We calculated the density of states near the Fermi level, transverse speed of sound and formation energy of 11 crystals of space group Pm-3m with r2SCAN, using the unnamed plane-wave code, and collect the results here.

| crystal | DOS within 0.2 eV of the Fermi level (states/eV per atom) | transverse speed of sound (km/s) | formation energy (eV/atom) |
|---|---|---|---|
| NbSi3N4 | 0.414 | 3.9 | 0.2405 |
| Mg3InC | 0.305 | 3.4 | 0.0710 |
| Ti3CdC | 0.659 | 4.3 | -0.5498 |
| Ca3GeP | 0.875 | 3.2 | -0.6853 |
| Y3CuN | 1.276 | 2.6 | -0.7418 |
| Y3MgN | 1.014 | 3.4 | -0.8498 |
| Y3ZnN | 0.713 | 3.5 | -0.9450 |
| Sc3AgN | 1.348 | 2.3 | -1.0071 |
| La3InN | 0.430 | 2.6 | -1.0433 |
| Zr4C3N | 0.178 | 5.2 | -1.3355 |
| Hf4C3N | 0.154 | 4.0 | -1.3920 |

On the whole, a higher transverse speed of sound goes with a lower density of states near the Fermi level, but not in every case. The trend does not hold for Ti3CdC and Mg3InC. With 4.3 km/s against 3.4 km/s, Ti3CdC has the higher transverse speed of sound, and still its density of states near the Fermi level, at 0.659 states/eV per atom, is higher than that of Mg3InC, at 0.305 states/eV per atom. In this table, Zr4C3N has the highest transverse speed of sound, at 5.2 km/s, and Sc3AgN the lowest, at 2.3 km/s.